## Point defects in crystals that contain titanium: maximum gap near the Fermi level and maximum atomic spin moment

The table below has 9 point defects in crystals that contain titanium in it. The columns are maximum gap near the Fermi level and maximum atomic spin moment. None of it is measured. It all comes from HSEsol runs in VASP 6.6.1. The structures weren't relaxed with the same method. That was done beforehand with r2SCAN.

| crystal | crystal structure | defect | max. gap near the Fermi level (eV) | max. spin moment of an atom (μB) |
|---|---|---|---|---|
| Ti2GaCuO6 | R3 | Mn-doped, cell of 40 atoms | 1.71 | 4.521 |
| Ti2SnPbO6 | P4mm | 8.33% F | 1.19 | 0.833 |
| HfTiO4 | Pmc2_1 | Hf interstitial, cell of 25 atoms | 3.22 | 0.725 |
| SrCaTi2O6 | I-42m | Ti vacancy, cell of 39 atoms | 1.80 | 0.438 |
| TiO2 | Pbcn | 25% Ga | 2.12 | 0.423 |
| ThTi2O6 | C2/c | H interstitial, cell of 37 atoms | 3.42 | 0.417 |
| SrTiO3 | I4/mcm | Na-doped, cell of 40 atoms | 2.73 | 0.351 |
| ZrTiO4 | P2/c | Y-doped, cell of 24 atoms | 4.13 | 0.131 |
| HfTi3O8 | C222 | O vacancy (site 2 of 3), cell of 35 atoms | 3.05 | 0.002 |

Now compare the maximum gap near the Fermi level with the maximum atomic spin moment. A larger maximum gap near the Fermi level mostly comes with a smaller maximum atomic spin moment. But look at the Hf interstitial in HfTiO4 and TiO2 with 25% Ga. The Hf interstitial in HfTiO4 has the larger maximum gap near the Fermi level, 3.22 eV against 2.12 eV. Yet its maximum atomic spin moment is larger: 0.725 μB against 0.423 μB. One more case is the H interstitial in ThTi2O6 against the O vacancy in HfTi3O8. The maximum gap near the Fermi level goes 3.42 eV for the H interstitial in ThTi2O6 and 3.05 eV for the O vacancy in HfTi3O8. The maximum atomic spin moment goes 0.417 μB for the H interstitial in ThTi2O6 and 0.002 μB for the O vacancy in HfTi3O8. So the H interstitial in ThTi2O6 has the larger maximum gap near the Fermi level, but its maximum atomic spin moment is larger.